## The mean nearest-neighbour distance and formation energy of crystals of two elements

The table below lists the mean nearest-neighbour distance and formation energy of 13 crystals of two elements, all calculated with PET-OMat-S in UPET 0.3.1.

| crystal | structure | mean nearest-neighbour distance (Å) | formation energy (eV/atom) |
|---|---|---|---|
| LaS | rock salt | 2.939 | -2.171 |
| Li3In2 | R-3m | 2.840 | -0.321 |
| LiAg | I4_1/amd | 2.811 | -0.227 |
| In2Cu | CdI2 type | 2.764 | 0.102 |
| VMo2 | I4/mmm | 2.682 | -0.118 |
| W5Ge3 | P6_3/mcm | 2.586 | 0.328 |
| CdSi2 | CdI2 type | 2.569 | 0.273 |
| Cu5Pt | P-3m1 | 2.553 | -0.036 |
| Ge3As4 | P6_3/m | 2.517 | 0.194 |
| Si5Ge2 | R3m | 2.381 | 0.015 |
| Mn5Si3 | P6_3/mcm | 2.351 | -0.396 |
| CuS | Cccm | 2.297 | -0.130 |
| Si3C2 | Imm2 | 1.948 | -0.020 |

The formation energy ranges from -2.171 eV/atom for LaS up to 0.328 eV/atom for W5Ge3. We find no clear pattern linking the formation energy to the mean nearest-neighbour distance in this set.